**Crystals that contain nitrogen: volume per atom and Debye temperature**

Here are 9 crystals that contain nitrogen. For each I give the volume per atom and Debye temperature as I calculated them at the PET-OMat-S level with UPET.

| crystal | volume per atom (Å³) | elastic Debye temperature (K) |
|---|---|---|
| Ga3B2N5 (I-4m2) | 9.17 | 801 |
| YSc2Al3N6 (C2/m) | 10.99 | 756 |
| Ti2MoCN2 (I4mm) | 10.00 | 730 |
| ZrV3N4 (Cmmm) | 9.66 | 722 |
| HfTi5Cr2N8 (I4/mmm) | 9.77 | 694 |
| VW2N3 (P-6m2) | 9.84 | 566 |
| Hf4TiCrN6 (Cmmm) | 11.05 | 528 |
| ScIn2N3 (P3m1) | 15.55 | 407 |
| GaCd3N (Pm-3m) | 20.20 | 145 |

Of all the crystals here, GaCd3N has the largest volume per atom, 20.20 Å³, and Ga3B2N5 the smallest volume per atom, 9.17 Å³. Where the volume per atom is larger, the Debye temperature is mostly lower. I'd point out YSc2Al3N6 and HfTi5Cr2N8 as a counterexample. YSc2Al3N6 has a volume per atom of 10.99 Å³ and HfTi5Cr2N8 one of 9.77 Å³, while their Debye temperatures are 756 K and 694 K, so the Debye temperature of YSc2Al3N6 is higher.